This table collects calculated band gap, density and mean nearest-neighbour distance for 12 crystals of space group P6_3/mmc. The calculations were carried out in VASP with rev-vdW-DF2.

```
crystal   band gap (eV)  density (g/cm³)  mean nearest-neighbour distance (Å)
PF5                7.10              2.7                                 1.57
AsF5               4.43              3.2                                 1.72
AlSe               1.10              3.5                                 2.47
SbF5               3.86              3.6                                 1.88
ScN                0.40              3.7                                 2.14
Sc2GaC             0.00              4.2                                 2.47
BiF5               2.03              4.7                                 2.00
SnTe               0.42              5.1                                 3.11
Cr2SbP2            0.00              6.4                                 2.39
Ti2InN             0.00              6.5                                 2.31
Cr2SbTe2           0.00              6.7                                 2.69
Mn2PbP2            0.00              7.7                                 2.39
```

In the series PF5 7.10 eV, AsF5 4.43 eV, SbF5 3.86 eV, BiF5 2.03 eV, only one element changes, moving down its group, and the band gap falls at each step. Broadly speaking, the band gap falls as the density rises, though there are some exceptions. One exception concerns BiF5 and ScN. The density is higher for BiF5 (4.7 g/cm³) than for ScN (3.7 g/cm³), while the band gap of BiF5, at 2.03 eV, is larger than that of ScN, at 0.40 eV.